We calculated the distance to the site's neighbours and change in volume per atom of 7 point defects in crystals that contain niobium with PET-MAD-S 1.6, using UPET 0.3.1, and collect the values below.

\begin{tabular}{lrrrr}
\hline
crystal & crystal structure & defect & mean distance to neighbours (Å) & change in volume (\%) \\
\hline
NbRu3 & Cu3Au type & V-doped, cell of 32 atoms & 2.688 & -0.808 \\
NbInC2 & P6\_3mc & N-doped, cell of 32 atoms & 2.163 & -0.377 \\
HfTaNbC3 & Imm2 & 16.7\% N & 2.303 & -0.276 \\
HfNb2CN2 & P-3m1 & 12.5\% Zr & 2.302 & 0.820 \\
NbMoCN & P3m1 & P-doped, cell of 36 atoms & 2.413 & 2.313 \\
HfNbSi2O8 & I-4m2 & In-doped, cell of 36 atoms & 1.949 & 3.033 \\
TiTa2NbC4 & Cmmm & 25\% Ge & 2.496 & 14.824 \\
\hline
\end{tabular}

The distance to the site's neighbours is largest for V-doped NbRu3 at 2.688 Å and smallest for In-doped HfNbSi2O8 at 1.949 Å. Across the table, the change in volume per atom and the distance to the site's neighbours vary without a clear connection. Crystals that contain hafnium (3 in the table) reach a mean distance to the site's neighbours of 2.185 Å, compared with 2.440 Å for the rest.